Using PET-OMat-S as implemented in UPET, we computed the surface energy and mean nearest-neighbour distance of 19 films that contain aluminium, and the table shows them side by side.

| crystal | crystal structure | film | surface energy (J/m²) | mean nearest-neighbour distance (Å) |
|---|---|---|---|---|
| AlGa2InSb4(11-20) | R3m | 6.6 Å | 0.436 | 2.7114 |
| TaNbAl6(010) | C2/m | 7.7 Å | 1.921 | 2.7069 |
| AlIn2Sb2As(100) | Imm2 | 8.8 Å | 0.397 | 2.6204 |
| Al5Co(001) | P2/m | 6.5 Å | 0.846 | 2.6173 |
| Al7Ni(11-20) | P-6m2 | 4.2 Å | 1.080 | 2.6061 |
| Al3Ni(010) | C2/m | 4.2 Å | 1.214 | 2.6020 |
| AlRu2Mo(110) | Heusler | 6.4 Å | 2.211 | 2.5852 |
| Y2AlNi2(100) | Immm | 6.2 Å | 1.334 | 2.5708 |
| Al2CuRh(110) | P4/mmm | 6.3 Å | 1.319 | 2.5602 |
| MgAl2Cu(001) | Cmcm | 10.6 Å | 1.355 | 2.5405 |
| Al5Cu4Au(010) | Cm | 6.2 Å | 1.113 | 2.5100 |
| Al2SbAs(11-20) | P3m1 | 4.2 Å | 0.451 | 2.4777 |
| AlGa2SbAs2(100) | Imm2 | 4.1 Å | 0.447 | 2.4686 |
| AlNiCu(100) | I4mm | 7.4 Å | 1.913 | 2.4518 |
| AlCo(11-20) | R-3m | 8.0 Å | 1.856 | 2.4407 |
| AlNiPtAs(100) | Pmn2_1 | 5.6 Å | 1.134 | 2.4026 |
| Al4AsP3(010) | Cm | 7.8 Å | 0.823 | 2.3598 |
| Al2BAs3(11-20) | P3m1 | 7.7 Å | 0.533 | 2.2578 |
| Ga3AlN4(010) | C2/m | 7.5 Å | 2.000 | 2.0178 |

- Knowing the surface energy of a crystal here says little about its mean nearest-neighbour distance.
- At the top stands AlRu2Mo(110), whose surface energy of 2.211 J/m² is the highest in the table. At the other end lies AlIn2Sb2As(100), at 0.397 J/m².
- Those that contain antimony, 4 in all, reach a mean surface energy of 0.433 J/m², while the remaining crystals average 1.377 J/m².